The effective electron mass, formation energy and effective hole mass of crystals of four elements

Using Quantum ESPRESSO with PBE, the effective electron mass, formation energy and effective hole mass were calculated for 15 crystals of four elements, and the table below gives the values. The mean atomic mass follows from the chemical formula alone and is not a result of the calculations.

| crystal | structure | electron mass (mₑ) | formation energy (eV/atom) | hole mass (mₑ) | mean atomic mass (u) |
|---|---|---|---|---|---|
| ScAlIn2O6 | Cm | 0.30 | -2.278 | 3.3 | 40 |
| LiZnAsO4 | I-4 | 0.47 | -1.531 | 3.3 | 30 |
| Sc3Ga2InN6 | R3 | 0.21 | -0.937 | 2.2 | 39 |
| BaSr3Cl4F4 | I4mm | 0.60 | -3.264 | 2.1 | 51 |
| HgWTeO6 | P-42_1m | 0.87 | -1.302 | 1.7 | 68 |
| RbLaHf2O6 | Amm2 | 0.73 | -3.257 | 1.4 | 68 |
| KPb2PCl2 | P-6m2 | 0.59 | -0.939 | 0.6 | 93 |
| Sc4InB2N7 | Cm | 0.67 | -0.966 | 0.6 | 30 |
| Mg6AsP2Br3 | R32 | 0.22 | -0.765 | 0.6 | 44 |
| YSc2AlN4 | P2/m | 0.22 | -1.510 | 0.3 | 33 |
| MgPbSeS | R3m | 0.29 | -0.897 | 0.3 | 86 |
| AlGa2In3N6 | Cm | 0.08 | -0.273 | 0.2 | 50 |
| Li4Zn4AsP3 | P-43m | 0.26 | -0.552 | 0.2 | 38 |
| In2CdTe2Se2 | C2 | 0.10 | -0.471 | 0.2 | 108 |
| Ca6Sb2AsN | Fm-3m | 0.24 | -1.026 | 0.2 | 57 |

A tendency can be seen for the formation energy to be lower in crystals whose effective electron mass is larger. For KPb2PCl2 and YSc2AlN4 the tendency does not hold. With 0.59 mₑ, the effective electron mass of KPb2PCl2 is larger than the 0.22 mₑ of YSc2AlN4, yet its formation energy, -0.939 eV/atom, is higher than -1.510 eV/atom. A mean effective electron mass of 0.59 mₑ is found for the 4 crystals that contain oxygen, compared with 0.32 mₑ for the others.